### Calculated density of states near the Fermi level, outward shift of the neighbours and defect formation energy of point defects in crystals that contain nickel

We ran PBEsol calculations in the unnamed plane-wave code for 17 point defects in crystals that contain nickel and report their density of states near the Fermi level, outward shift of the neighbours and defect formation energy in the following table.

```
crystal     crystal structure                                                                         defect  DOS within 0.4 eV of the Fermi level (states/eV per atom)  mean outward shift of neighbours (Å)  defect formation energy (eV)
FeNi6Pt                P4/mmm                    Pt-on-Ni antisite (next to 4 Fe and 8 Ni), cell of 32 atoms                                                       1.19                                  0.05                        -0.191
NiBi                NiAs type                                                   Ni vacancy, cell of 31 atoms                                                       0.63                                 -0.02                         0.201
ZnNi2Ge               Heusler                                                   Ni vacancy, cell of 31 atoms                                                       0.51                                 -0.08                         0.336
SrNiAgAs2               I-4m2            As vacancy, +2% biaxial strain in the (001) plane, cell of 24 atoms                                                       0.51                                 -0.29                         0.543
FeNiB2                   Amm2                                      B vacancy (site 1 of 2), cell of 23 atoms                                                       0.47                                 -0.04                         1.039
NiIr2Si6               I4/mmm              Ni-on-Si antisite (next to 2 Ir, 2 Ni and 6 Si), cell of 36 atoms                                                       0.37                                 -0.01                         1.116
CoNi2RuGe4                 Pm                                     Co vacancy (site 2 of 2), cell of 31 atoms                                                       0.42                                 -0.06                         1.119
CoNi3MoSi7                R3m                              Mo-on-Si antisite (site 7 of 7), cell of 36 atoms                                                       0.46                                  0.09                         1.327
NiSb2                    Pnnm                                                   Ni vacancy, cell of 23 atoms                                                       0.45                                 -0.06                         1.560
SrZrNi4P4                C2/m                               Ni-on-P antisite (site 1 of 2), cell of 30 atoms                                                       0.47                                  0.07                         1.665
MnZnNi6                P4/mmm                                     Ni vacancy (site 2 of 2), cell of 31 atoms                                                       1.25                                 -0.02                         1.783
TiNiBi2Se6                 R3                                     Bi vacancy (site 2 of 2), cell of 29 atoms                                                       0.54                                 -0.09                         1.917
MnFeCoNi5              P4/mmm                                                   Co vacancy, cell of 31 atoms                                                       0.95                                 -0.02                         1.957
CoNiIrSi6                Imm2               Si vacancy (next to 1 Co, 1 Ir, 2 Ni and 6 Si), cell of 35 atoms                                                       0.32                                 -0.02                         2.270
InNi3Sn2               P6/mmm                                                   In vacancy, cell of 35 atoms                                                       0.49                                  0.03                         2.506
Co3Ni2Si10               R-3m                                     Si vacancy (site 1 of 5), cell of 44 atoms                                                       0.26                                 -0.12                         2.635
NiTe                NiAs type  Te-on-Ni antisite, +0.5% biaxial strain in the (0001) plane, cell of 32 atoms                                                       0.60                                  0.21                         2.670
```

Sorting by the outward shift of the neighbours does not put the density of states near the Fermi level in any recognisable order here. The outward shift of the neighbours ranges from -0.29 Å for the As vacancy in SrNiAgAs2 to 0.21 Å for the Te-on-Ni antisite in NiTe.

All defects here are neutral. Their energies refer to atoms exchanged with the pure elements.